## Band gaps of crystals that contain antimony from calculation

For 8 crystals that contain antimony, the band gaps given in the table were obtained from r2SCAN calculations performed with VASP. Prior to these calculations, all structures were relaxed with r2SCAN+D3(BJ). The column of mean atomic masses is derived from the formulas and is not a result of the calculations.

<table>
<tr><th>crystal</th><th>structure</th><th>band gap (eV)</th><th>mean atomic mass (u)</th></tr>
<tr><td>NbSbS4</td><td>Cm</td><td>0.000</td><td>57.15</td></tr>
<tr><td>InSbSe3</td><td>C2/m</td><td>0.000</td><td>94.70</td></tr>
<tr><td>BiSb3Te3S3</td><td>Cm</td><td>0.254</td><td>105.32</td></tr>
<tr><td>Sb2AsTe2</td><td>C2/m</td><td>0.000</td><td>114.73</td></tr>
<tr><td>Sb2Te3</td><td>R-3m</td><td>0.287</td><td>125.26</td></tr>
<tr><td>BiSbTe2Se</td><td>P2/m</td><td>0.313</td><td>132.98</td></tr>
<tr><td>Bi5SbTe5Se4</td><td>P3m1</td><td>0.570</td><td>141.37</td></tr>
<tr><td>BiSbTe3</td><td>C2/m</td><td>0.341</td><td>142.71</td></tr>
</table>

Although Bi5SbTe5Se4 and BiSbTe3 have nearly the same mean atomic mass (141.37 u and 142.71 u), their band gaps differ clearly, at 0.570 eV and 0.341 eV. In general, a higher mean atomic mass goes along with a larger band gap in this set. Not all pairs follow the trend. For Sb2AsTe2, the mean atomic mass is higher than for BiSb3Te3S3 (114.73 u against 105.32 u), while the band gap of Sb2AsTe2 (0.000 eV) is smaller than that of BiSb3Te3S3 (0.254 eV). The 4 crystals that contain bismuth have a mean band gap of 0.369 eV, while the remaining ones average 0.072 eV.